**Calculated Young's modulus, elastic constant C11 and elastic constant C44 of crystals of space group P4/mmm**

This table gives calculated values of the Young's modulus, elastic constant C11 and elastic constant C44 for 20 crystals of space group P4/mmm, with every calculation done in MACE 0.3.16 at the MACE-MPA-0 level.

| crystal | Young's modulus (GPa) | C11 (GPa) | C44 (GPa) |
|---|---|---|---|
| ZnSiBi2 | 18.84 | 54.2 | 6 |
| CaNbSO2 | 117.35 | 334.2 | 12 |
| Cd2AgH3O | 46.12 | 109.8 | 13 |
| CoNiSn4 | 88.16 | 124.1 | 25 |
| LiCuH2 | 99.94 | 153.7 | 29 |
| NbWSiC | 211.25 | 328.1 | 37 |
| Sr2VBiO6 | 158.81 | 243.6 | 43 |
| SrCaRu2O6 | 132.77 | 229.0 | 48 |
| Sc3AuRu2 | 142.78 | 228.6 | 49 |
| Sc2AlCo | 122.55 | 145.3 | 59 |
| KLaRu2O6 | 153.75 | 227.7 | 62 |
| Sr2FeNiO6 | 178.20 | 215.9 | 78 |
| TiTaIr2 | 250.51 | 409.8 | 87 |
| FeCu | 144.15 | 265.9 | 98 |
| NbIr | 273.92 | 432.9 | 100 |
| Fe3Pd4Pt | 196.02 | 297.4 | 102 |
| Fe2PdIr | 212.84 | 306.9 | 103 |
| Al2Co9Ge | 147.69 | 194.6 | 105 |
| Fe2NiCu | 188.03 | 298.7 | 109 |
| Co2RhRu | 316.01 | 416.1 | 159 |

The Young's modulus and the elastic constant C44 appear to be linked, since a higher Young's modulus generally comes with a higher elastic constant C44 in this set. When NbWSiC and FeCu are compared, the tendency is reversed: NbWSiC has the higher Young's modulus, 211.25 GPa against 144.15 GPa, yet its elastic constant C44 is lower, 37 GPa against 98 GPa. In terms of Young's modulus, NbWSiC and Fe2PdIr are almost the same (211.25 GPa against 212.84 GPa), whereas their elastic constant C44 is clearly different (37 GPa against 103 GPa).